Calculated minimum optical phonon frequency, density and Young's modulus for crystals that contain magnesium

The following data cover 16 crystals that contain magnesium. For each, the table gives the minimum optical phonon frequency, density and Young's modulus, calculated with rigid-ion Morse in LAMMPS.

| crystal | min. optical phonon at Γ (cm⁻¹) | density (g/cm³) | Young's modulus (GPa) |
|---|---|---|---|
| Mg4SiSnO8 (I-4) | 102.12 | 3.477 | 70.85 |
| Mg2Co3O5 (Imm2) | 75.11 | 4.206 | 87.36 |
| MgTiO3 (C2/c) | 115.57 | 3.331 | 103.03 |
| Mg4TiSiO8 (P3m1) | 69.69 | 3.158 | 109.60 |
| MgSc2O4 (R3m) | 125.29 | 3.374 | 141.17 |
| MgSnO3 (R-3) | 166.32 | 5.539 | 179.22 |
| MgSc2GeO6 (P2_1/c) | 77.18 | 4.501 | 230.66 |
| MgCo3O4 (C2/m) | 147.39 | 5.767 | 240.02 |
| MgCo3O4 (P4/mmm) | 125.57 | 5.766 | 240.47 |
| Mg4ZnO5 (I4/mmm) | 127.51 | 4.270 | 257.47 |
| Mg4ZnO5 (I4/m) | 199.54 | 4.271 | 258.06 |
| Mg3ZnO4 (Cmmm) | 170.16 | 4.463 | 259.10 |
| Mg3ZnO4 (C2/m) | 171.76 | 4.464 | 259.19 |
| MgTiO3 (R3c) | 210.54 | 3.880 | 264.24 |
| Mg4Zn3O7 (Imm2) | 114.64 | 5.157 | 264.63 |
| MgAl2O4 (Imma) | 213.05 | 3.701 | 278.83 |

As a rule, crystals with a higher Young's modulus also have a higher minimum optical phonon frequency, though the tendency is not strict. One exception is Mg4Zn3O7. Its Young's modulus is higher than that of MgSnO3 (264.63 GPa against 179.22 GPa), yet its minimum optical phonon frequency is lower (114.64 cm⁻¹ against 166.32 cm⁻¹). Another case that does not follow the tendency involves Mg4TiSiO8 and Mg4SiSnO8. With 109.60 GPa, the Young's modulus of Mg4TiSiO8 is higher than the 70.85 GPa of Mg4SiSnO8, while the minimum optical phonon frequency of Mg4TiSiO8 is lower, 69.69 cm⁻¹ against 102.12 cm⁻¹.